### Crystals that contain zirconium, calculated density, maximum zone-centre phonon frequency without LO shift and elastic constant C13

The table below lists density, maximum zone-centre phonon frequency without LO shift and elastic constant C13 for 15 crystals that contain zirconium, calculated with MACE-MPA-0+D3(BJ) in MACE.

```
crystal             density (g/cm³)  max. phonon at Γ, no LO shift (cm⁻¹)  C13 (GPa)
ZrHfO4 (P-4m2)                  8.2                                641.96         65
Zr2HfSnO8 (I-4)                 7.3                                699.84         95
ZrAl2PbO6 (P4/mmm)              7.2                                849.67        106
Ce3ZrO8 (P4/mmm)                6.9                                601.72        108
Zr2Hf3Se10 (P-3m1)              6.9                                231.03          5
ZrHf2Se5S (P3m1)                6.8                                302.97          6
Zr2SiPbO8 (I-4)                 6.7                                767.43        135
Sr2ZrHfO6 (P4/m)                6.4                                764.71         96
ZrPtS4 (P-3m1)                  5.8                                330.64         14
SrZrAl2O6 (P4/mmm)              5.4                                843.59        103
Zr2Hf3S10 (P-3m1)               5.3                                330.80         14
Zr2Se3S (P3m1)                  5.2                                301.65          8
NaLaZr2O6 (P4/mmm)              5.2                                789.47        109
ZrSiS (P4/nmm)                  5.1                                351.49         83
Zr3Si3N8 (R3)                   4.8                                722.84         86
```

At the top of the elastic constant C13 range is Zr2SiPbO8 with 135 GPa. At the bottom is Zr2Hf3Se10 with 5 GPa. Crystals with a higher maximum zone-centre phonon frequency without LO shift mostly have a higher elastic constant C13 as well. ZrAl2PbO6 and Zr2SiPbO8 do not fit this pattern. Maximum zone-centre phonon frequency without LO shift is higher for ZrAl2PbO6 (849.67 cm⁻¹ against 767.43 cm⁻¹), while its elastic constant C13 is lower (106 GPa against 135 GPa). Mean elastic constant C13 is 6 GPa for the 3 crystals that contain selenium and 84 GPa for the rest.